Below are calculated values of elastic constant C11 and volume per atom for 10 crystals of space group P3m1 that contain nitrogen. The calculations used PET-OMAD-S in UPET.

```
crystal    C11 (GPa)  volume per atom (Å³)
GaInSb2N4       93.6                  16.7
Ga3SbPN        102.3                  19.4
In2PN          133.7                  20.2
AlIn5N6        212.1                  14.7
AlGa3PN3       229.4                  13.2
Hf5TaCN5       445.2                  11.4
HfNb2CN2       446.6                  11.0
HfTa2CN2       459.4                  11.0
Hf2TiC2N       463.6                  11.2
HfV2CN2        471.5                   9.6
```

Of all entries, HfV2CN2 shows the highest elastic constant C11 (471.5 GPa). The lowest elastic constant C11 belongs to GaInSb2N4 (93.6 GPa). Sorting by elastic constant C11 roughly sorts by volume per atom in the opposite direction. The match is not exact.

In2PN and GaInSb2N4 do not fit the tendency. The elastic constant C11 is 133.7 GPa for In2PN and 93.6 GPa for GaInSb2N4. The volume per atom is 20.2 Å³ for In2PN and 16.7 Å³ for GaInSb2N4, so the volume per atom of In2PN is larger. The mean elastic constant C11 is 457.3 GPa for the 5 crystals that contain carbon. It is 154.2 GPa for the remaining ones.